Silver-doped crystals, computed substitution energy and maximum gap near the Fermi level

This table holds substitution energy and maximum gap near the Fermi level for 8 silver-doped crystals, all calculated in Quantum ESPRESSO at the PBE level.

```
crystal  crystal structure                      defect  substitution energy (eV)  max. gap near the Fermi level (eV)
ZnGeO3                 R-3  Ag-doped, cell of 40 atoms                      3.78                                1.02
Si2GeO6                 C2  Ag-doped, cell of 36 atoms                      8.29                                3.15
ZnTe           zinc blende  Ag-doped, cell of 32 atoms                      1.21                                1.01
SiO2              P4_2/mnm  Ag-doped, cell of 24 atoms                     10.46                                3.35
Mg3ZnO4              Pm-3m  Ag-doped, cell of 32 atoms                      3.51                                1.45
CaPdBr6                R-3  Ag-doped, cell of 32 atoms                      1.44                                0.49
Lu2CdS4             spinel  Ag-doped, cell of 28 atoms                      1.95                                1.23
Si3GeO8                 C2  Ag-doped, cell of 24 atoms                     11.17                                2.34
```

Maximum gap near the Fermi level and substitution energy tend to rise together: where maximum gap near the Fermi level is larger, substitution energy is usually higher. Compare Ag-doped Si2GeO6 and Ag-doped Si3GeO8: maximum gap near the Fermi level is 3.15 eV and 2.34 eV, substitution energy is 8.29 eV and 11.17 eV. So Ag-doped Si2GeO6 has the larger maximum gap near the Fermi level but the lower substitution energy. Of all entries, Ag-doped Si3GeO8 shows the highest substitution energy (11.17 eV) and Ag-doped ZnTe the lowest (1.21 eV). The 3 crystals that contain silicon have a mean substitution energy of 9.97 eV. The others average 2.38 eV. All defects are neutral. Their energies refer to atoms exchanged with the pure elements.